**Calculated Young's modulus, bulk modulus and mean nearest-neighbour distance of crystals that contain gallium**

This section reports the Young's modulus, bulk modulus and mean nearest-neighbour distance of 10 crystals that contain gallium. The values were computed at the PBEsol level using the unnamed code. The column of mean atomic masses is derived from the formula, not from the calculations.

```
crystal,structure,Young's modulus (GPa),bulk modulus (GPa),mean nearest-neighbour distance (Å),mean atomic mass (u)
AlGaIn4As6,P3m1,74,59.2,2.5515,83.8
Ga6Sb2AsP3,P3m1,101,67.1,2.4178,69.1
Ga4SbAsP2,I-42m,108,70.5,2.4244,67.2
AlGa2In2P5,R3m,104,76.2,2.3910,55.1
Ga3CuP2Se2,P-4m2,102,77.9,2.3609,61.6
GaInS3,P6_3/mmc,73,80.0,2.4455,56.1
Mg2Be9Ga,P-62m,146,84.1,2.2934,16.6
Ga6P5N,Cm,132,84.7,2.1191,48.9
Mg2GaIn3O8,R-3m,165,146.5,2.0451,42.2
Ga3In2N5,I-4m2,203,163.9,2.0002,50.9
```

The mean nearest-neighbour distance and the Young's modulus tend to move in opposite directions. The tendency does not hold for Ga4SbAsP2 and Ga3CuP2Se2. Of the two, Ga4SbAsP2 has the larger mean nearest-neighbour distance, at 2.4244 Å compared with 2.3609 Å. Its Young's modulus, however, is higher: 108 GPa compared with 102 GPa. The Young's modulus ranges from 73 GPa for GaInS3 to 203 GPa for Ga3In2N5. Averaged over the 3 crystals that contain arsenic, the Young's modulus is 94 GPa. The remaining crystals average 132 GPa.